Calculated ionisation energy and minimum direct gap of films with (11-20) faces

For 10 films with (11-20) faces, the table reports ionisation energy and minimum direct gap as obtained from calculations with LDA. These calculations were carried out in SIESTA 5.4.2. The geometries used here come from an earlier relaxation with r2SCAN.

```json
[
  {"crystal": "AlGa2SbAs2(11-20)", "crystal structure": "P3m1", "film": "8.2 Å", "ionisation energy (eV)": 5.01, "minimum direct gap (eV)": 1.3},
  {"crystal": "CuSiAsS(11-20)", "crystal structure": "R3m", "film": "3.8 Å", "ionisation energy (eV)": 5.55, "minimum direct gap (eV)": 1.4},
  {"crystal": "ZnCd4Te4Se(11-20)", "crystal structure": "R3m", "film": "8.9 Å", "ionisation energy (eV)": 5.57, "minimum direct gap (eV)": 1.4},
  {"crystal": "Na2PdC2(11-20)", "crystal structure": "P-3m1", "film": "4.5 Å", "ionisation energy (eV)": 3.25, "minimum direct gap (eV)": 1.5},
  {"crystal": "Pb2TeS(11-20)", "crystal structure": "R-3m", "film": "4.4 Å", "ionisation energy (eV)": 4.86, "minimum direct gap (eV)": 1.6},
  {"crystal": "Mg3HgSe2S2(11-20)", "crystal structure": "P3m1", "film": "10.4 Å", "ionisation energy (eV)": 5.91, "minimum direct gap (eV)": 1.9},
  {"crystal": "ZnCdTe2(11-20)", "crystal structure": "P3m1", "film": "6.6 Å", "ionisation energy (eV)": 5.68, "minimum direct gap (eV)": 2.0},
  {"crystal": "ScInO3(11-20)", "crystal structure": "R3m", "film": "5.1 Å", "ionisation energy (eV)": 6.12, "minimum direct gap (eV)": 2.0},
  {"crystal": "YH2Cl(11-20)", "crystal structure": "P6/mmm", "film": "3.8 Å", "ionisation energy (eV)": 6.03, "minimum direct gap (eV)": 2.3},
  {"crystal": "Al2O3(11-20)", "crystal structure": "R3m", "film": "4.5 Å", "ionisation energy (eV)": 6.73, "minimum direct gap (eV)": 3.1}
]
```

- The data show a tendency for the ionisation energy and the minimum direct gap to move together. A crystal with a higher ionisation energy mostly has a larger minimum direct gap.
- The trend does not hold for ZnCd4Te4Se(11-20) relative to Pb2TeS(11-20). The ionisation energy is higher for ZnCd4Te4Se(11-20) (5.57 eV) than for Pb2TeS(11-20) (4.86 eV). The minimum direct gap of ZnCd4Te4Se(11-20) (1.4 eV) is nonetheless smaller than that of Pb2TeS(11-20) (1.6 eV).
- Across the table, the minimum direct gap is largest for Al2O3(11-20) and smallest for AlGa2SbAs2(11-20). The two values are 3.1 eV and 1.3 eV.